The table below lists the longitudinal speed of sound, electronic permittivity, bulk modulus and Young's modulus of 9 crystals of four elements, all calculated with PBEsol in VASP.

| crystal | structure | longitudinal speed of sound (km/s) | electronic relative permittivity | bulk modulus (GPa) | Young's modulus (GPa) |
|---|---|---|---|---|---|
| HfSi4GeN8 | F-43m | 8.697 | 6.4 | 264.5 | 363.0 |
| TiSi2SnO8 | Immm | 9.198 | 4.8 | 248.0 | 346.9 |
| ZrSi4GeN8 | F-43m | 9.493 | 6.6 | 259.1 | 346.1 |
| Sc2AlInN4 | C2/m | 8.316 | 8.4 | 208.7 | 320.8 |
| Al2B2PN3 | Pm | 10.508 | 6.8 | 203.0 | 279.7 |
| MgZnAl4Se8 | F-43m | 4.954 | 7.6 | 70.8 | 81.1 |
| Mg2AlCuSe4 | I-42m | 4.599 | 6.3 | 58.4 | 52.8 |
| CsKTl2O2 | P-1 | 2.293 | 5.2 | 20.2 | 27.6 |
| Na3CaLuSe4 | P-43m | 3.657 | 4.4 | 36.8 | 27.5 |

The Young's modulus generally follows the bulk modulus. Crystals with a higher bulk modulus mostly show a higher Young's modulus, even if not all of them do. ZrSi4GeN8 and TiSi2SnO8 go against this trend. ZrSi4GeN8 has the higher bulk modulus (259.1 GPa against 248.0 GPa), yet its Young's modulus is lower, at 346.1 GPa against 346.9 GPa. No crystal in the table exceeds the bulk modulus of HfSi4GeN8, at 264.5 GPa, and none falls below that of CsKTl2O2, at 20.2 GPa.